Below are 9 films that contain silicon with their surface energy and mean nearest-neighbour distance, all computed with CHGNet 0.3.0 using the chgnet package.

| crystal | crystal structure | film | surface energy (J/m²) | mean nearest-neighbour distance (Å) |
|---|---|---|---|---|
| ZrCuSi2(100) | P4/nmm | 3.7 Å | 1.136 | 2.4430 |
| Si2GeN4(010) | P2_1/m | 4.4 Å | 1.918 | 1.7109 |
| VSi2(0001) | P6_422 | 10.5 Å | 0.831 | 2.4828 |
| LaMnSi(100) | P4/nmm | 8.0 Å | 0.840 | 2.5369 |
| Y2Sc2Si3(11-20) | P-6m2 | 4.7 Å | 0.804 | 2.7186 |
| LiSiNO(100) | Pca2_1 | 7.9 Å | 1.210 | 1.7049 |
| Co2PdSi6(10-10) | P-3m1 | 6.5 Å | 1.109 | 2.3013 |
| NiPtSi2(100) | Pmn2_1 | 3.5 Å | 0.931 | 2.2847 |
| TiSi2(001) | Fddd | 10.6 Å | 0.968 | 2.5372 |

Crystals with a larger mean nearest-neighbour distance tend to have a lower surface energy. Not every pair fits. Although the mean nearest-neighbour distance of ZrCuSi2(100) is larger than that of NiPtSi2(100) (2.4430 Å, 2.2847 Å), its surface energy, 1.136 J/m², is higher than the 0.931 J/m² of NiPtSi2(100). Close in mean nearest-neighbour distance (1.7109 Å, 1.7049 Å), Si2GeN4(010) and LiSiNO(100) are clearly apart in surface energy (1.918 J/m², 1.210 J/m²).